Crystals that contain magnesium: calculated cohesive energies

The table lists the cohesive energies of 17 crystals that contain magnesium, calculated with PBEsol in VASP 6.6.1. The geometries were taken from an earlier relaxation with HSE06. The mean atomic mass is derived from the composition and does not depend on the calculations.

\begin{tabular}{lrrr}
\hline
crystal & structure & cohesive energy (eV/atom) & mean atomic mass (u) \\
\hline
MgS & wurtzite & 3.96 & 28 \\
MgCN2 & R-3m & 5.86 & 16 \\
MgCdS2 & P-4m2 & 3.43 & 50 \\
MgGeO3 & R-3 & 5.42 & 29 \\
MgZnS2 & P3m1 & 3.60 & 38 \\
MgGeN2 & R-3m & 4.11 & 31 \\
MgS & zinc blende & 3.95 & 28 \\
MgCdSe2 & P-4m2 & 3.11 & 74 \\
MgCdS2 & P3m1 & 3.43 & 50 \\
MgSe & rock salt & 3.62 & 52 \\
MgO & wurtzite & 5.19 & 20 \\
MgSe & zinc blende & 3.57 & 52 \\
MgZnC2N4 & P2/m & 5.53 & 21 \\
MgTe & wurtzite & 3.09 & 76 \\
MgTe & rock salt & 3.09 & 76 \\
MgGeS3 & R-3 & 3.88 & 39 \\
SrMgO2 & P4/mmm & 5.01 & 36 \\
\hline
\end{tabular}

In general, the mean atomic mass is lower where the cohesive energy is higher. SrMgO2 and MgS (zinc blende) run against this tendency. The cohesive energy is 5.01 eV/atom for SrMgO2 and 3.95 eV/atom for MgS (zinc blende), but the mean atomic mass of SrMgO2, 36 u, is higher than that of MgS (zinc blende), 28 u. The 3 crystals that contain oxygen have a mean cohesive energy of 5.21 eV/atom. For the others, the mean is 3.87 eV/atom.